The table below lists the density of states near the Fermi level, work function and net spin moment per atom of 12 films with (001) faces. All values were calculated with PBE in VASP. These calculations were performed on structures relaxed in advance with PBEsol.

```json
[
  {"crystal": "CoCu(001)", "crystal structure": "P2/m", "film": "6.1 Å", "DOS within 0.2 eV of the Fermi level (states/eV per atom)": 0.996, "work function (eV)": 4.87, "net moment per atom (μB)": 0.84},
  {"crystal": "MnAlGe(001)", "crystal structure": "P4/nmm", "film": "17.5 Å", "DOS within 0.2 eV of the Fermi level (states/eV per atom)": 0.473, "work function (eV)": 4.59, "net moment per atom (μB)": 0.68},
  {"crystal": "MgMnS2(001)", "crystal structure": "–", "film": "10 Å, Mn at the surface", "DOS within 0.2 eV of the Fermi level (states/eV per atom)": 0.108, "work function (eV)": 4.09, "net moment per atom (μB)": 1.22},
  {"crystal": "Co(001)", "crystal structure": "fcc", "film": "3.5 Å", "DOS within 0.2 eV of the Fermi level (states/eV per atom)": 1.130, "work function (eV)": 4.60, "net moment per atom (μB)": 1.77},
  {"crystal": "VO2(001)", "crystal structure": "P4_2/mnm", "film": "5.6 Å", "DOS within 0.2 eV of the Fermi level (states/eV per atom)": 0.473, "work function (eV)": 4.80, "net moment per atom (μB)": 0.33},
  {"crystal": "MnAu2(001)", "crystal structure": "I4/mmm", "film": "8.6 Å", "DOS within 0.2 eV of the Fermi level (states/eV per atom)": 0.590, "work function (eV)": 4.81, "net moment per atom (μB)": 1.45},
  {"crystal": "FeMoSi2(001)", "crystal structure": "P2_1", "film": "4.7 Å", "DOS within 0.2 eV of the Fermi level (states/eV per atom)": 0.887, "work function (eV)": 3.93, "net moment per atom (μB)": 0.64},
  {"crystal": "CoCu2(001)", "crystal structure": "I4/mmm", "film": "22.0 Å", "DOS within 0.2 eV of the Fermi level (states/eV per atom)": 0.829, "work function (eV)": 4.58, "net moment per atom (μB)": 0.53},
  {"crystal": "FeF2(001)", "crystal structure": "rutile", "film": "4.2 Å", "DOS within 0.2 eV of the Fermi level (states/eV per atom)": 0.711, "work function (eV)": 4.20, "net moment per atom (μB)": 1.33},
  {"crystal": "Fe(001)", "crystal structure": "–", "film": "13 Å, Fe at the surface", "DOS within 0.2 eV of the Fermi level (states/eV per atom)": 1.162, "work function (eV)": 3.91, "net moment per atom (μB)": 2.37},
  {"crystal": "Ni(001)", "crystal structure": "fcc", "film": "3.5 Å", "DOS within 0.2 eV of the Fermi level (states/eV per atom)": 1.599, "work function (eV)": 5.02, "net moment per atom (μB)": 0.67},
  {"crystal": "MnSi(001)", "crystal structure": "P2_13", "film": "8.9 Å", "DOS within 0.2 eV of the Fermi level (states/eV per atom)": 0.538, "work function (eV)": 4.25, "net moment per atom (μB)": 0.76}
]
```

The net spin moment per atom was largest for Fe(001), at 2.37 μB, and smallest for VO2(001), at 0.33 μB. The values in the table gave no indication that the net spin moment per atom depended on the density of states near the Fermi level in a systematic way. A mean net spin moment per atom of 1.45 μB was found for the 3 crystals that contain iron, and one of 0.92 μB for the rest.